# Table of longitudinal speed of sound and transverse speed of sound for crystals that contain zinc

This table covers 9 crystals that contain zinc. The longitudinal speed of sound and transverse speed of sound shown for each were calculated with SevenNet-0+D3(BJ), with SevenNet as the code.

| crystal | structure | longitudinal speed of sound (km/s) | transverse speed of sound (km/s) |
|---|---|---|---|
| ZnO | P4_2/mnm | 5.6 | 2.3 |
| Mg2Zn3Cd2Te7 | R3m | 3.4 | 1.5 |
| MgSc4ZnO8 | F-43m | 7.6 | 4.0 |
| Mg3ZnCd2Se6 | P1 | 4.0 | 1.8 |
| Mg2Zn3Cd2Se7 | R3m | 3.9 | 1.8 |
| Zn2GeSnO6 | R3 | 5.8 | 2.5 |
| MgZnSn2O6 | Pm | 6.0 | 2.7 |
| ZnSe | P6_3mc | 4.2 | 2.1 |
| ZnCdTe2 | Cm | 3.2 | 1.4 |

On the whole, the transverse speed of sound goes up with the longitudinal speed of sound: where the longitudinal speed of sound is higher, the transverse speed of sound is mostly higher too.